## Calculated change in volume per atom and distance to the site's neighbours of point defects in crystals that contain selenium

I calculated the change in volume per atom and distance to the site's neighbours of 10 point defects in crystals that contain selenium with rev-vdW-DF2, running VASP, and set out the values in the table below.

```
crystal    crystal structure                      defect  change in volume (%)  mean distance to neighbours (Å)
WMoSe2S2                  Pm                       25% P                 −0.58                             2.42
NbWTeSe3                P3m1  Bi-doped, cell of 24 atoms                  4.54                             2.83
Sn2SeS3                 P3m1                    16.7% Bi                  1.65                             2.92
Mo2Se3S                 P3m1                    16.7% As                 −1.17                             2.60
Ge4TeSeS2                 Pm                    12.5% Ga                 −0.67                             2.66
GeSb2Se4                 R3m                       25% I                  5.64                             3.42
YNbSe4                  P2/m  Ti-doped, cell of 24 atoms                 −0.30                             2.59
Mo2SeS3                 P3m1   P-doped, cell of 24 atoms                 −1.48                             2.42
Al2TeSe                 P3m1  Ge-doped, cell of 32 atoms                  0.52                             2.61
TiSnSeS3                P3m1                    5.56% Bi                  0.91                             2.98
```

I have separated the 3 crystals that contain molybdenum from the rest. Their mean distance to the site's neighbours is 2.48 Å, against 2.86 Å for the others. There is a tendency, though not a strict one, for the distance to the site's neighbours to increase with the change in volume per atom. I note an exception in WMoSe2S2 with 25% P and Mo2Se3S with 16.7% As. Although WMoSe2S2 with 25% P has a larger change in volume per atom (−0.58 %) than Mo2Se3S with 16.7% As (−1.17 %), its distance to the site's neighbours of 2.42 Å is smaller than the 2.60 Å found for Mo2Se3S with 16.7% As.